# Calculated density and volume per atom for crystals of three elements

In this section we compare 9 crystals of three elements. With PBEsol in VASP, we calculate their density and volume per atom, which the table lists.

| crystal | density (g/cm³) | volume per atom (Å³) |
|---|---|---|
| Ga2InSb3 (Imm2) | 5.6 | 30.49 |
| HfHgO3 (R-3c) | 11.0 | 12.86 |
| Y2Ga8Co (P4/mmm) | 6.9 | 17.36 |
| NbW2Mo (P2/m) | 14.5 | 15.98 |
| Hf4CN3 (I4/mmm) | 13.8 | 11.54 |
| CuAgN (P6_3/mmc) | 8.2 | 12.47 |
| AgPbAs (P4_2/mmc) | 7.9 | 27.37 |
| Th2InH4 (I4/mcm) | 10.1 | 13.70 |
| Mn2TeSe (P-4m2) | 4.8 | 27.19 |

The largest volume per atom we find is that of Ga2InSb3, 30.49 Å³, and the smallest volume per atom is that of Hf4CN3, 11.54 Å³. As a rule, the table shows a smaller volume per atom for crystals whose density is higher. NbW2Mo does not follow this trend. Its density is higher than that of CuAgN (14.5 g/cm³ against 8.2 g/cm³), but its volume per atom is larger (15.98 Å³ against 12.47 Å³). NbW2Mo has the larger volume per atom, yet it is denser than CuAgN. The reason is that its atoms are heavier on average, 139.1 u against 61.8 u. Since density is the mean atomic mass divided by the volume per atom, the heavier atoms more than make up for the extra room.